Below are volume per atom and density for 16 crystals of space group Cmmm. These are calculated values, obtained with LDA in VASP. The mean atomic mass needs no calculation. It is fixed by the formula.

```
crystal  volume per atom (Å³)  mean atomic mass (u)  density (g/cm³)
ZnO                     11.20                    41             6.03
AlNi                    11.38                    43             6.25
Nb8N5                   12.21                    63             8.51
Li3Os                   12.28                    53             7.13
YNi4Si                  12.73                    59             7.65
Ta2O5                   13.56                    63             7.73
ZnAg                    14.83                    87             9.70
TaV                     15.07                   116            12.78
NbTc                    15.37                    95            10.26
TaRe                    15.69                   184            19.43
CsO2                    17.90                    55             5.10
HfTa                    18.69                   180            15.97
SnSe                    25.05                    99             6.55
PbSb                    27.59                   164             9.90
BaSr                    50.94                   112             3.67
CsRb                    86.32                   109             2.10
```

The volume per atom and the mean atomic mass tend to increase together in this table. Compare CsRb with TaRe. The volume per atom is 86.32 Å³ for CsRb and 15.69 Å³ for TaRe. The mean atomic mass is 109 u for CsRb and 184 u for TaRe, so CsRb has the lower mean atomic mass despite its larger volume per atom. CsRb has the largest volume per atom in the table, at 86.32 Å³. ZnO has the smallest, at 11.20 Å³.